### Calculated minimum direct gap and ionisation energy of films that contain oxygen

The table lists the minimum direct gap and ionisation energy of 9 films that contain oxygen, as calculated at the PBEsol level with CP2K. The crystal structures had been relaxed beforehand with HSE06.

```
crystal        crystal structure    film  minimum direct gap (eV)  ionisation energy (eV)
Sr3SiO(100)                 Pnma   3.5 Å                     0.15                     2.5
SrZnO2(010)                 Pnma   5.0 Å                     1.14                     4.1
Ba2Sn3O8(110)               C2/m   5.7 Å                     2.14                     4.8
MgGeO3(10-11)                R-3   8.2 Å                     2.46                     5.8
NbGaO4(001)                 P2/c   4.9 Å                     2.69                     7.1
Mg2V2O7(110)                C2/m  10.1 Å                     2.96                     7.6
HfO2(100)                 P2_1/c   5.0 Å                     3.75                     7.6
LaTaO4(110)               Cmc2_1   7.6 Å                     3.77                     5.7
LaNbO4(110)                 C2/c   4.9 Å                     4.29                     6.9
```

Where the ionisation energy is higher, the minimum direct gap is mostly larger too. A departure from this tendency is seen for NbGaO4(001) and LaTaO4(110). Although the ionisation energy of NbGaO4(001) (7.1 eV) is higher than that of LaTaO4(110) (5.7 eV), its minimum direct gap is smaller, at 2.69 eV against 3.77 eV.